**Maximum atomic spin moment, maximum gap near the Fermi level and distance to the site's neighbours of point defects in crystals that contain tin**

This table gives maximum atomic spin moment, maximum gap near the Fermi level and distance to the site's neighbours for 6 point defects in crystals that contain tin, all values calculated with PBEsol in VASP.

```
crystal    crystal structure                                                             defect  max. spin moment of an atom (μB)  max. gap near the Fermi level (eV)  mean distance to neighbours (Å)
SnS2                       –                                  As-doped, sheet, cell of 36 atoms                               0.2                                 1.0                           2.7117
Mg2SiSnO6                 R3                                         Au-doped, cell of 40 atoms                               0.5                                 1.1                           2.2768
BaSnO3      cubic perovskite                                                           14.3% Fe                               3.2                                 0.4                           1.9799
Mg2SiSnN4                I-4  Ga-doped, +3% biaxial strain in the (001) plane, cell of 32 atoms                               0.1                                 1.9                           1.9409
SnSe2O6               P2_1/c                                                            8.33% N                               0.6                                 2.0                           1.7954
SnSiO4                C222_1                                          N-doped, cell of 24 atoms                               0.6                                 1.6                           1.7650
```

Among these crystals the distance to the site's neighbours is largest for As-doped SnS2 (2.7117 Å) and smallest for N-doped SnSiO4 (1.7650 Å). The maximum gap near the Fermi level broadly runs against the distance to the site's neighbours: crystals whose distance to the site's neighbours is larger mostly have a smaller maximum gap near the Fermi level. Although the distance to the site's neighbours of As-doped SnS2 is larger than that of BaSnO3 with 14.3% Fe (2.7117 Å against 1.9799 Å), its maximum gap near the Fermi level is larger (1.0 eV against 0.4 eV).